# Calculated Poisson's ratio and density of states near the Fermi level for crystals that contain hafnium

The table lists the Poisson's ratio and density of states near the Fermi level of 7 crystals that contain hafnium, calculated with r2SCAN in VASP.

```
crystal    structure  Poisson's ratio  DOS within 0.2 eV of the Fermi level (states/eV per atom)
ZrHfC2        P4/mmm           0.1960                                                       0.12
HfTaC2        P4/mmm           0.1998                                                       0.25
HfNbC2        P4/mmm           0.2089                                                       0.29
HfCr3N4        Pm-3m           0.2107                                                       0.20
HfTi3N4        Pm-3m           0.2305                                                       0.42
HfTaGe        I4/mmm           0.3033                                                       0.41
HfN      zinc blende           0.3062                                                       0.30
```

As a tendency, the Poisson's ratio was higher for crystals with a higher density of states near the Fermi level. HfTi3N4 was an exception when compared with HfN. Its density of states near the Fermi level was higher, 0.42 states/eV per atom against 0.30 states/eV per atom, and yet its Poisson's ratio was lower, 0.2305 against 0.3062.